**Crystals of space group P-6m2: mean nearest-neighbour distance, Young's modulus and minimum optical phonon frequency**

The table below lists the mean nearest-neighbour distance, Young's modulus and minimum optical phonon frequency of 11 crystals of space group P-6m2, all calculated with MACE-MPA-0 in MACE.

| crystal | mean nearest-neighbour distance (Å) | Young's modulus (GPa) | min. optical phonon at Γ (cm⁻¹) |
|---|---|---|---|
| Co6RuW | 2.506 | 321 | 112.4 |
| Zr2TaNbN4 | 2.233 | 395 | 98.4 |
| Co2NiPd | 2.516 | 244 | 95.7 |
| CoCu6Pt | 2.573 | 138 | 86.2 |
| ScCo6AsP3 | 2.284 | 241 | 78.1 |
| Fe3Mo3Sn2 | 2.560 | 113 | 69.5 |
| Ti12In2TlSn | 2.915 | 47 | 65.9 |
| ErCo4Si | 2.447 | 164 | 63.3 |
| Na6GeSe | 2.972 | 17 | 48.7 |
| Ni3AgBi | 2.519 | 43 | 27.4 |
| La2InBiO6 | 2.267 | 107 | −36.4 |

Crystals with a higher Young's modulus tend to have a higher minimum optical phonon frequency as well. One exception is ErCo4Si. Its Young's modulus of 164 GPa is higher than the 113 GPa of Fe3Mo3Sn2, but its minimum optical phonon frequency, at 63.3 cm⁻¹, is lower than that of Fe3Mo3Sn2, at 69.5 cm⁻¹. Of all the crystals in the table, Co6RuW has the highest minimum optical phonon frequency, at 112.4 cm⁻¹, and La2InBiO6 has the lowest, at −36.4 cm⁻¹. If we separate the 5 crystals that contain cobalt from the rest, the mean minimum optical phonon frequency comes to 87.1 cm⁻¹ for that group and 45.6 cm⁻¹ for the others. If any phonon frequency in the table is negative, the structure has an imaginary mode. That is enough to say that the crystal is not stable in this form. One limitation applies throughout: calculations like these do not establish that each crystal can be made, and some are purely hypothetical.